Computed minimum direct gap, effective electron mass and effective hole mass for crystals that contain mercury

What follows is a set of 9 crystals that contain mercury, with the minimum direct gap, effective electron mass and effective hole mass of each worked out by calculation with GLLB-SC in GPAW. The structures used here come from an earlier relaxation with LDA, a different method from the one used for the values.

```
crystal      structure  minimum direct gap (eV)  electron mass (mₑ)  hole mass (mₑ)
Mg3Cd4HgS8          Pm                      2.8                0.23            0.56
Zn5CdHg2S8          Pm                      2.2                0.18            0.46
Mg3Cd4HgTe8         Pm                      1.8                0.13            0.30
ZnHgS2            P3m1                      1.1                0.12            0.44
MgHgS2             R3m                      1.9                0.16            0.40
CdHg5Te6            C2                      0.8                0.29            0.86
MgCd2HgTe4          Pm                      1.3                0.09            0.20
HgPbTeSe          P3m1                      0.7                0.20            0.36
Zn5CdHg2Te8         Pm                      1.2                0.08            0.19
```

The minimum direct gap spans the range from 0.7 eV for HgPbTeSe to 2.8 eV for Mg3Cd4HgS8. Knowing the minimum direct gap of a crystal in this table tells one little about its effective hole mass. Averaged over the 4 crystals that contain sulfur, the minimum direct gap is 2.0 eV. For the others, it is 1.2 eV.